Computed maximum shift of a host atom and defect formation energy of fluorine interstitials

The values of maximum shift of a host atom and defect formation energy in the table come from PBE calculations in the unnamed code on 11 fluorine interstitials.

<table>
<tr><th>crystal</th><th>crystal structure</th><th>defect</th><th>max. shift of a host atom (Å)</th><th>defect formation energy (eV)</th></tr>
<tr><td>Rb2IrF6</td><td>P-3m1</td><td>F interstitial, cell of 28 atoms</td><td>0.816</td><td>−0.65</td></tr>
<tr><td>Fe2TeO6</td><td>P4_2/mnm</td><td>F interstitial, cell of 37 atoms</td><td>0.696</td><td>0.88</td></tr>
<tr><td>Au2BiSbTe4</td><td>P1</td><td>F interstitial, cell of 33 atoms</td><td>0.573</td><td>−2.21</td></tr>
<tr><td>Ge4Te3S</td><td>Cm</td><td>F interstitial, cell of 33 atoms</td><td>0.503</td><td>−2.08</td></tr>
<tr><td>InCl</td><td>Cmcm</td><td>F interstitial, cell of 25 atoms</td><td>0.470</td><td>−2.12</td></tr>
<tr><td>Ca3Cu2Cl2O4</td><td>I4/mmm</td><td>F interstitial, cell of 45 atoms</td><td>0.447</td><td>−1.39</td></tr>
<tr><td>B3BiO6</td><td>C2</td><td>F interstitial, cell of 31 atoms</td><td>0.376</td><td>−0.62</td></tr>
<tr><td>Cd2Hg3Te3Se2</td><td>Cm</td><td>F interstitial, cell of 31 atoms</td><td>0.326</td><td>−1.89</td></tr>
<tr><td>ScN</td><td>rock salt</td><td>F interstitial, cell of 33 atoms</td><td>0.285</td><td>1.14</td></tr>
<tr><td>ScGa2N3</td><td>P6_3mc</td><td>F interstitial, cell of 49 atoms</td><td>0.130</td><td>−0.95</td></tr>
<tr><td>Si4Ge5Sn</td><td>I-4m2</td><td>F interstitial, cell of 31 atoms</td><td>0.071</td><td>−1.79</td></tr>
</table>

In this table, the maximum shift of a host atom and the defect formation energy show no clear relation. The defect formation energy ranges from −2.21 eV for the F interstitial in Au2BiSbTe4 to 1.14 eV for the F interstitial in ScN.

All defects here carry no charge. Their energies assume that atoms are exchanged with the pure elements.